The table below lists the band gaps of 6 crystals of space group P4, calculated at the PBE level with CP2K. Prior to these calculations, all structures were relaxed with PBEsol. The mean atomic mass requires no calculation, as it is fixed by the chemical formula.

\begin{tabular}{lrr}
\hline
crystal & band gap (eV) & mean atomic mass (u) \\
\hline
CrWMoTeSe12 & 0.000 & 87.94 \\
CrWMoTeO12 & 0.146 & 40.71 \\
NbCrTe2O10 & 0.000 & 40.01 \\
W3MoO12 & 0.623 & 52.47 \\
NbCrSe2O10 & 0.000 & 33.06 \\
TaNbV2O10 & 1.698 & 38.27 \\
\hline
\end{tabular}

No systematic connection between the mean atomic mass and the band gap is apparent in these data. The 3 crystals that contain tellurium have a mean band gap of 0.049 eV, while the remaining ones average 0.774 eV.